For 12 crystals of space group Cm, the transverse speed of sound, mean nearest-neighbour distance, maximum zone-centre phonon frequency without LO shift and minimum optical phonon frequency given here were computed at the SevenNet-l3i5+D3(BJ) level using SevenNet.

```
crystal      transverse speed of sound (km/s)  mean nearest-neighbour distance (Å)  max. phonon at Γ, no LO shift (cm⁻¹)  min. optical phonon at Γ (cm⁻¹)
KPTeH2O3                                 1.93                                1.563                                  2434                               65
In2SiGeO7                                3.09                                1.767                                  1043                               98
Al3InO6                                  4.04                                1.827                                   797                              119
HfTi2Pb3O9                               2.32                                2.032                                   794                               34
Y3AlGa2N6                                2.79                                2.015                                   668                               85
In2Cd3SnO8                               1.94                                2.121                                   661                               46
Sc3AlInN5                                4.74                                2.161                                   649                              131
Al3Ga5As4P4                              2.89                                2.377                                   427                               60
AlGa4As4P                                2.53                                2.412                                   360                               68
MgCd2HgS4                                1.67                                2.491                                   329                               27
Al2GaIn3Sb6                              1.64                                2.702                                   287                               29
Mg3Cd3Se2S4                              2.67                                2.634                                   275                               48
```

Among the crystals listed, Al2GaIn3Sb6 has the largest mean nearest-neighbour distance, at 2.702 Å, while KPTeH2O3 has the smallest, at 1.563 Å. There is a general tendency for the mean nearest-neighbour distance to decrease as the maximum zone-centre phonon frequency without LO shift increases, with some departures from it. One departure concerns HfTi2Pb3O9 and Y3AlGa2N6. The maximum zone-centre phonon frequency without LO shift is 794 cm⁻¹ for HfTi2Pb3O9 and 668 cm⁻¹ for Y3AlGa2N6, while the mean nearest-neighbour distance is 2.032 Å and 2.015 Å respectively, so the mean nearest-neighbour distance of HfTi2Pb3O9 is larger despite the higher maximum zone-centre phonon frequency without LO shift.